Below are change in volume per atom, distance to the site's neighbours and substitution energy of 15 selenium-doped crystals, calculated with HSE06 using the unnamed code.

```
crystal     crystal structure                      defect  change in volume (%)  mean distance to neighbours (Å)  substitution energy (eV)
Sr2TiO4                I4/mmm  Se-doped, cell of 35 atoms                 6.577                           2.4076                       6.1
AlCuO2               P6_3/mmc  Se-doped, cell of 32 atoms                 5.240                           2.1032                      11.0
Zn2PN3                 Cmc2_1  Se-doped, cell of 36 atoms                 4.702                           2.3199                       4.0
CN                       Pnnm  Se-doped, cell of 64 atoms                 3.369                           1.9124                       9.5
MgTi2O5                  Cmcm  Se-doped, cell of 48 atoms                 3.219                           2.4518                       6.1
Y2Si2O7                P2_1/m  Se-doped, cell of 44 atoms                 2.969                           2.1698                       4.8
BeSiN2                 Pna2_1  Se-doped, cell of 64 atoms                 2.783                           2.1486                       7.2
Cu2ZnSnS4                 I-4  Se-doped, cell of 32 atoms                 1.908                           2.6590                       3.9
Si2N2O                 Cmc2_1  Se-doped, cell of 60 atoms                 1.094                           2.2120                       4.8
Cu2GeS3                  Imm2  Se-doped, cell of 30 atoms                 1.090                           2.3906                       0.3
InSb                     Cmcm  Se-doped, cell of 24 atoms                −0.234                           2.9970                      −0.8
NbTe2                    C2/m  Se-doped, cell of 27 atoms                −0.584                           2.5896                      −0.6
In7Sb2As5                C2/m  Se-doped, cell of 28 atoms                −0.954                           2.8955                      −1.5
AgInTe2                 I-42d  Se-doped, cell of 32 atoms                −1.151                           2.6761                      −0.2
Ga4SnSb2Te              I-42m  Se-doped, cell of 32 atoms                −1.264                           2.6272                      −0.2
```

Substitution energy ranges from −1.5 eV for Se-doped In7Sb2As5 up to 11.0 eV for Se-doped AlCuO2. On the whole, substitution energy runs against distance to the site's neighbours: where the distance to the site's neighbours is larger, the substitution energy tends to be lower.

Se-doped MgTi2O5 and Se-doped Zn2PN3 go against this: Se-doped MgTi2O5 has the larger distance to the site's neighbours of the two (2.4518 Å against 2.3199 Å), yet its substitution energy is higher, 6.1 eV against 4.0 eV. Close in distance to the site's neighbours, at 2.4076 Å and 2.3906 Å, the crystals Se-doped Sr2TiO4 and Se-doped Cu2GeS3 are far apart in substitution energy, at 6.1 eV and 0.3 eV. The energies assume neutral defects and atoms exchanged with the pure elements.